The table lists the lattice parameter c and volume per atom of 9 crystals of space group I4/mcm that contain oxygen, calculated with SevenNet-l3i5+D3(BJ) in SevenNet.

```
crystal	c (Å)	volume per atom (Å³)
BaPbO3	8.7919	16.1
BaZrO3	8.4771	15.1
SrZrO3	8.4126	14.1
SrHfO3	8.2990	13.7
SrSnO3	8.3009	13.5
CaSnO3	8.1770	12.8
SrTiO3	7.8580	12.0
CaTiO3	7.7977	11.2
LaAlO3	7.6199	10.9
```

A larger lattice parameter c is, for most entries, accompanied by a larger volume per atom. SrSnO3 and SrHfO3 run counter to this tendency. With 8.3009 Å, SrSnO3 has a larger lattice parameter c than SrHfO3 with 8.2990 Å, but a smaller volume per atom: 13.5 Å³ compared with 13.7 Å³. With 16.1 Å³, BaPbO3 has the largest volume per atom of all entries, whereas the volume per atom of LaAlO3, 10.9 Å³, is the smallest. Down the group, the volume per atom does not change monotonically: SrTiO3 12.0 Å³, SrZrO3 14.1 Å³, SrHfO3 13.7 Å³.